Using CHGNet 0.3.0 in the chgnet package, we calculated the lattice parameter a, density and minimum optical phonon frequency of 10 crystals with the wurtzite structure, which the table below summarizes.

| crystal | a (Å) | density (g/cm³) | min. optical phonon at Γ (cm⁻¹) |
|---|---|---|---|
| LiCl | 3.9578 | 1.632 | 58.4 |
| SiC | 3.0949 | 3.167 | 158.2 |
| ZnS | 3.8487 | 3.989 | 81.7 |
| GaP | 3.8866 | 4.016 | 57.2 |
| CdS | 4.1846 | 4.573 | 31.0 |
| GaAs | 4.0541 | 5.011 | 23.9 |
| CdTe | 4.6852 | 5.450 | 15.9 |
| CuH | 2.8214 | 6.652 | 62.9 |
| HgS | 4.2130 | 7.157 | 40.8 |
| HgSe | 4.3720 | 7.528 | 21.2 |

The lattice parameter a mostly decreases as the minimum optical phonon frequency increases. HgS departs from this trend. Its minimum optical phonon frequency is higher than that of GaAs (40.8 cm⁻¹ against 23.9 cm⁻¹), yet its lattice parameter a is larger (4.2130 Å against 4.0541 Å).